For 8 crystals that contain fluorine, the density of states near the Fermi level and Fermi velocity were calculated with PBE in FLEUR, and the results are collected in the following table. The geometries had been obtained in advance by relaxation with PBEsol. It should be borne in mind that the mean atomic mass is determined by the chemical formula alone and was not calculated.

```json
[
  {"crystal": "Pb2SbF (P4/mmm)", "mean atomic mass (u)": 138.8, "DOS within 0.2 eV of the Fermi level (states/eV per atom)": 0.30, "mean Fermi velocity (×10⁵ m/s)": 5.481},
  {"crystal": "Ta2F (Fmmm)", "mean atomic mass (u)": 127.0, "DOS within 0.2 eV of the Fermi level (states/eV per atom)": 0.60, "mean Fermi velocity (×10⁵ m/s)": 5.065},
  {"crystal": "La2CF (R-3m)", "mean atomic mass (u)": 77.2, "DOS within 0.2 eV of the Fermi level (states/eV per atom)": 0.37, "mean Fermi velocity (×10⁵ m/s)": 5.569},
  {"crystal": "Ga2SbF (R-3m)", "mean atomic mass (u)": 70.1, "DOS within 0.2 eV of the Fermi level (states/eV per atom)": 0.20, "mean Fermi velocity (×10⁵ m/s)": 8.658},
  {"crystal": "Nb2F (Fmmm)", "mean atomic mass (u)": 68.3, "DOS within 0.2 eV of the Fermi level (states/eV per atom)": 0.57, "mean Fermi velocity (×10⁵ m/s)": 5.237},
  {"crystal": "TaSF2 (P4/mmm)", "mean atomic mass (u)": 62.8, "DOS within 0.2 eV of the Fermi level (states/eV per atom)": 0.45, "mean Fermi velocity (×10⁵ m/s)": 5.123},
  {"crystal": "Cu2PF (R-3m)", "mean atomic mass (u)": 44.3, "DOS within 0.2 eV of the Fermi level (states/eV per atom)": 0.33, "mean Fermi velocity (×10⁵ m/s)": 5.754},
  {"crystal": "Ni2PF (R-3m)", "mean atomic mass (u)": 41.8, "DOS within 0.2 eV of the Fermi level (states/eV per atom)": 0.37, "mean Fermi velocity (×10⁵ m/s)": 2.446}
]
```

- Among the crystals listed, Ga2SbF has the highest Fermi velocity, at 8.658 ×10⁵ m/s, whereas the lowest Fermi velocity, 2.446 ×10⁵ m/s, belongs to Ni2PF.
- The density of states near the Fermi level and the Fermi velocity are broadly related in the opposite sense, a higher density of states near the Fermi level usually going with a lower Fermi velocity.
- An exception is provided by Nb2F and Ni2PF. The density of states near the Fermi level is higher for Nb2F, at 0.57 states/eV per atom compared with 0.37 states/eV per atom, yet the Fermi velocity of Nb2F is higher, at 5.237 ×10⁵ m/s compared with 2.446 ×10⁵ m/s.